# Calculated values of formation energy and band gap for crystals that contain magnesium

We calculated the formation energy and band gap of 17 crystals that contain magnesium with PBEsol, using GPAW, and collect the results in the table below. It is well established that PBEsol tends to give band gaps smaller than those measured.

| crystal | structure | formation energy (eV/atom) | band gap (eV) |
|---|---|---|---|
| MgWH2O5 | P-1 | −1.9956 | 4.623 |
| LaLuMgO4 | Aem2 | −3.1763 | 3.967 |
| NaMgHBr2 | Pmmm | −1.1499 | 3.506 |
| Mg4HfSi2SnN8 | P1 | −1.0534 | 2.609 |
| MgScS2I | I-4m2 | −1.4108 | 2.033 |
| Mg3TeSe2 | P3m1 | −1.0675 | 1.596 |
| MgNiF4 | Cmmm | −2.5582 | 1.263 |
| Mg3ZnCd4Te8 | I-4m2 | −0.5396 | 1.207 |
| Mg2TiSnO6 | P4/mmm | −2.0615 | 1.060 |
| Mg4As2S | P-6m2 | −0.6373 | 0.552 |
| MgAgN | Pnma | −0.0100 | 0.000 |
| MgZn2CuO4 | P3m1 | −1.4707 | 0.000 |
| MgPbSeS | P4/mmm | −0.8246 | 0.000 |
| MgZnGe2Te6 | Pm | −0.1569 | 0.000 |
| Mg3Sn | Cu3Au type | −0.1636 | 0.000 |
| MgZrAlRu | F-43m | −0.2727 | 0.000 |
| Mg10ZnAs | Amm2 | −0.0298 | 0.000 |

The highest formation energy in the table belongs to MgAgN (−0.0100 eV/atom) and the lowest formation energy to LaLuMgO4 (−3.1763 eV/atom). In general, the formation energy decreases as the band gap increases, so that a larger band gap mostly goes with a lower formation energy. This trend is not without exceptions. Mg3ZnCd4Te8 has a larger band gap than MgZn2CuO4 (1.207 eV against 0.000 eV), yet its formation energy is higher (−0.5396 eV/atom against −1.4707 eV/atom). A similar inversion also appears for Mg4HfSi2SnN8 relative to Mg2TiSnO6: its band gap is larger (2.609 eV against 1.060 eV), while its formation energy of −1.0534 eV/atom is higher than the value of −2.0615 eV/atom obtained for Mg2TiSnO6. A mean formation energy of −2.1760 eV/atom is found for the 4 crystals that contain oxygen, and one of −0.7596 eV/atom for all others.